Minimum direct gap and volume per atom of crystals of space group Cm

Below, the table shows the minimum direct gap and volume per atom of 17 crystals of space group Cm, as we calculate them with LDA in SIESTA. The mean atomic mass does not come from the calculations. It follows directly from the chemical formula.

```
crystal,minimum direct gap (eV),volume per atom (Å³),mean atomic mass (u)
ZnCd3Te4,0.77,32.1,114.1
Al2In4Sb3P3,0.20,27.5,81.0
Ga2In2TeSe3,0.18,27.0,91.7
ZnCd3Se4,0.65,26.1,89.8
AlIn5As2P4,0.75,24.9,72.9
Ga2In2SeS3,0.84,23.9,68.0
GaIn3S4,0.76,23.9,67.8
ZnCd3S4,1.31,22.7,66.4
Zn4TeSe2S,1.08,22.6,72.4
Ga3AlAs4,0.68,22.5,67.0
GaInSeS,1.26,22.4,73.9
Ga4As3P,0.79,21.7,66.8
Al5As3P2,1.75,21.6,42.2
YGaN2,1.45,14.0,46.7
Zr2TiGeO8,3.48,12.8,35.9
MgZn3O4,1.55,11.4,35.6
Al3Ga2InN6,2.34,11.3,34.9
```

The volume per atom and the minimum direct gap mostly move in opposite directions: a larger volume per atom usually comes with a smaller minimum direct gap. Compared with Ga4As3P, ZnCd3S4 goes against the trend. It has a larger volume per atom, 22.7 Å³ instead of 21.7 Å³, and still its minimum direct gap of 1.31 eV is larger than the 0.79 eV of Ga4As3P. The largest minimum direct gap we find is that of Zr2TiGeO8, 3.48 eV, and the smallest minimum direct gap is that of Ga2In2TeSe3, 0.18 eV.